The table holds calculated formation energy and mean nearest-neighbour distance for 10 crystals that contain boron. The method was r2SCAN, and the program was VASP 6.6.1.

```
crystal	formation energy (eV/atom)	mean nearest-neighbour distance (Å)
AlBSbAs (Pm)	0.097	2.2938
FeB2 (Pnma)	-0.134	1.8279
AlBSb2 (P-4m2)	0.226	2.4322
In2BSb3 (Imm2)	0.094	2.4856
Al2B3As5 (C2)	-0.160	2.1675
Mo3B2 (P4/mbm)	-0.394	2.1936
NaLiB2C2 (P-6m2)	-0.334	1.8986
VCrB2 (C2/m)	-0.646	1.9762
LaNiBN (P4/nmm)	-1.075	1.8901
InBSbP (P3m1)	-0.046	2.2264
```

AlBSb2 has the highest formation energy in the table, 0.226 eV/atom. The lowest formation energy belongs to LaNiBN, with -1.075 eV/atom. There is a trend. A higher formation energy tends to go with a larger mean nearest-neighbour distance.

FeB2 has a higher formation energy than Mo3B2 (-0.134 eV/atom against -0.394 eV/atom). Yet its mean nearest-neighbour distance is smaller: 1.8279 Å against 2.1936 Å. The mean formation energy is 0.093 eV/atom for the 4 crystals that contain antimony. For the others it is -0.457 eV/atom.